The table lists the band gap and lattice parameter a of 6 crystals of space group P4_2/mnm, as calculated with WC in Quantum ESPRESSO 7.5. The mean atomic mass follows from the chemical formula alone and is not a result of the calculations.

| crystal | band gap (eV) | mean atomic mass (u) | a (Å) |
|---|---|---|---|
| WO2 | 0.00 | 71.9 | 4.97 |
| Ga2MoO6 | 0.59 | 36.8 | 4.59 |
| Al2MoO6 | 0.82 | 27.3 | 4.50 |
| In2MoO6 | 0.90 | 46.8 | 4.81 |
| ZrO2 | 3.57 | 41.1 | 4.86 |
| HfO2 | 3.95 | 70.2 | 4.83 |

Of all crystals listed, WO2 has the largest lattice parameter a (4.97 Å), while Al2MoO6 has the smallest (4.50 Å). In most cases, the crystals with a larger lattice parameter a are also those with a higher mean atomic mass. An exception is found in ZrO2 and In2MoO6: although the lattice parameter a of ZrO2 is larger (4.86 Å against 4.81 Å), its mean atomic mass is lower than that of In2MoO6 (41.1 u against 46.8 u). The 3 crystals that contain molybdenum have a mean lattice parameter a of 4.63 Å, while the others have a mean of 4.89 Å.